## Calculated effective hole mass, band gap and effective electron mass of crystals of space group C2

Here are 15 crystals of space group C2 with their effective hole mass, band gap and effective electron mass. Every value comes from a PBE calculation run in GPAW. For the geometry, an earlier relaxation with PBEsol was used.

| crystal | hole mass (mₑ) | band gap (eV) | electron mass (mₑ) |
|---|---|---|---|
| Hf2Se3S | 2.0 | 1.68 | 1.12 |
| Si3CO8 | 2.2 | 5.96 | 0.65 |
| Hf2GeO6 | 4.0 | 4.12 | 0.58 |
| Ge2Se3S | 0.4 | 1.52 | 0.55 |
| Si2CO6 | 2.7 | 6.31 | 0.53 |
| Sn3CO8 | 3.1 | 1.01 | 0.38 |
| Ga3In5S8 | 0.4 | 0.38 | 0.32 |
| MgHgSnSe2S2 | 0.4 | 1.30 | 0.19 |
| Al3InCd2Se8 | 0.4 | 1.75 | 0.17 |
| Be2Cd2Te3Se | 0.2 | 1.66 | 0.16 |
| CdHgSnSe2S2 | 0.3 | 0.88 | 0.14 |
| Al3GaAg4Te4Se4 | 0.3 | 0.83 | 0.10 |
| Zn2Cd2Te3Se | 0.2 | 0.92 | 0.08 |
| Al3In2As5 | 0.2 | 1.03 | 0.07 |
| AlGa2SbAs2 | 0.1 | 0.60 | 0.05 |

A larger band gap mostly comes with a larger effective electron mass. Not every crystal fits. Al3In2As5 has a band gap of 1.03 eV and Ga3In5S8 one of 0.38 eV, so the band gap of Al3In2As5 is larger. Yet the effective electron mass of Al3In2As5 is smaller: 0.07 mₑ against 0.32 mₑ. On average, the band gap is 4.35 eV for the 4 crystals that contain oxygen and 1.14 eV for the others.